The table holds 17 crystals of three elements. It lists their Debye temperature and minimum optical phonon frequency. GPAW was used to compute these with r2SCAN.

```
crystal                elastic Debye temperature (K)  min. optical phonon at Γ (cm⁻¹)
Na3BiSe4 (I-43m)                               94.56                               50
Cs2SnI6 (Fm-3m)                               101.13                               12
CsNa2Bi (Heusler)                             138.16                               56
Hg4TeSe3 (P-43m)                              138.59                               16
Hg3TeS2 (P3m1)                                139.70                               11
InTlTe2 (I4/mcm)                              141.49                               14
ZnHgSe2 (P3m1)                                189.99                               30
LiCdBi (half-Heusler)                         190.56                              110
Cd3Se2S (I-4m2)                               192.67                               40
YPtBi (half-Heusler)                          232.92                              112
Y4As2Se3 (P-6m2)                              247.50                               28
LiMgSb (half-Heusler)                         271.73                              129
MgZn3Se4 (P-4m2)                              272.64                               56
GaInAs2 (P3m1)                                284.50                               50
ZnSnAs2 (I-42d)                               289.84                               67
VFeSb (half-Heusler)                          391.53                              223
NaAlGe (half-Heusler)                         402.78                              244
```

The Debye temperature mostly grows with the minimum optical phonon frequency. A few crystals may break this pattern. An exception: CsNa2Bi has a minimum optical phonon frequency of 56 cm⁻¹, above the 28 cm⁻¹ of Y4As2Se3. Its Debye temperature, 138.16 K, is lower than the 247.50 K of Y4As2Se3.